Calculated minimum direct gap and electron affinity of 9 films that contain gallium (PBE+D3(BJ), GPAW 26.7.0). Geometries come from a prior relaxation with PBEsol.

| crystal | crystal structure | film | minimum direct gap (eV) | electron affinity (eV) |
|---|---|---|---|---|
| Ga2O3(100) | C2/m | 11.9 Å | 2.2 | 4.964 |
| AlGaO3(11-20) | R3c | 4.9 Å | 2.1 | 4.709 |
| Li3AlGa2O6(010) | C2/m | 4.3 Å | 2.1 | 3.177 |
| Ga3SbAsP(11-20) | P3m1 | 4.1 Å | 1.8 | 3.470 |
| Al2GaAs2P(11-20) | P3m1 | 7.9 Å | 1.4 | 4.213 |
| GaIn2P3(100) | I-4m2 | 8.1 Å | 1.3 | 3.998 |
| GaAgTeSe(11-20) | P3m1 | 5.8 Å | 1.3 | 4.293 |
| GaAlAs2(11-20) | R3m | 14.0 Å | 1.2 | 4.327 |
| GaSb(11-20) | wurtzite | 6.5 Å | 0.9 | 4.241 |

Minimum direct gap and electron affinity show no clear relation in this table. Mean minimum direct gap: 2.1 eV for the 3 crystals that contain oxygen, 1.3 eV for the rest. The minimum direct gap ranges from 0.9 eV for GaSb(11-20) to 2.2 eV for Ga2O3(100).